Table of surface energy and density of states near the Fermi level: films with (10-10) faces

The table below lists the surface energy and density of states near the Fermi level of 7 films with (10-10) faces, calculated at the PBEsol level with PySCF 2.15.1.

```
crystal        crystal structure    film  surface energy (J/m²)  DOS within 0.2 eV of the Fermi level (states/eV per atom)
WMoGe2(10-10)              P-3m1   8.2 Å                   1.94                                                      0.707
MoP(10-10)             NiAs type   5.5 Å                   1.84                                                      0.742
AlAg(10-10)                 R-3m   5.1 Å                   0.95                                                      0.421
IrSn(10-10)            NiAs type  13.8 Å                   1.41                                                      0.471
In3Ag2(10-10)              P-3m1  12.2 Å                   0.74                                                      0.470
Al(10-10)                    hcp   9.8 Å                   0.97                                                      0.447
Hf(10-10)                    hcp   8.2 Å                   2.12                                                      1.272
```

Of the crystals listed, Hf(10-10) has the highest density of states near the Fermi level (1.272 states/eV per atom) and AlAg(10-10) the lowest (0.421 states/eV per atom). A higher density of states near the Fermi level tends to go with a higher surface energy, although not in every case. This does not hold for every pair. MoP(10-10) has the higher density of states near the Fermi level (0.742 states/eV per atom against 0.707 states/eV per atom for WMoGe2(10-10)), yet its surface energy is lower: 1.84 J/m² against 1.94 J/m².